**Table of band gap and lattice parameter c for crystals of space group R-3m that contain oxygen**

The table covers 8 crystals of space group R-3m that contain oxygen. For each one it lists the band gap and lattice parameter c, as calculated in GPAW 26.7.0 with WC.

```
crystal  band gap (eV)   c (Å)
InAgO2             0.3  18.827
GaAgO2             0.6  18.593
CoAgO2             0.0  18.357
InCuO2             0.4  17.366
NaScO2             4.0  16.255
NaCoO2             0.9  15.433
MgZnO2             2.6  14.615
LiCoO2             1.0  13.935
```

A larger lattice parameter c usually goes with a smaller band gap in this table. This is a tendency, and it has exceptions. A counterexample is NaScO2, which has a larger lattice parameter c than LiCoO2 (16.255 Å against 13.935 Å) and still a band gap that is larger (4.0 eV against 1.0 eV). The 3 crystals that contain silver have a mean band gap of 0.3 eV. For the others the mean is 1.8 eV. Of all the crystals listed, NaScO2 has the largest band gap (4.0 eV) and CoAgO2 the smallest (0.0 eV).